# The densities of states near the Fermi level of crystals with the rutile structure from calculation

We calculated the densities of states near the Fermi level of 7 crystals with the rutile structure with PBEsol in Quantum ESPRESSO and list the results below. Geometries come from a separate, earlier relaxation with PBE. The mean atomic mass is not a calculated result but follows directly from the chemical formula.

| crystal | DOS within 0.2 eV of the Fermi level (states/eV per atom) | mean atomic mass (u) |
|---|---|---|
| RhO2 | 0.646 | 44.97 |
| TaO2 | 0.403 | 70.98 |
| RuO2 | 0.592 | 44.36 |
| Ti2N | 0.492 | 36.58 |
| NbO2 | 0.518 | 41.63 |
| IrO2 | 0.504 | 74.74 |
| VO2 | 0.521 | 27.65 |

Between the density of states near the Fermi level and the mean atomic mass of these crystals there is no clear connection. Replacing one element by its heavier group neighbours lowers the density of states near the Fermi level at every step: VO2 0.521 states/eV per atom, NbO2 0.518 states/eV per atom, TaO2 0.403 states/eV per atom.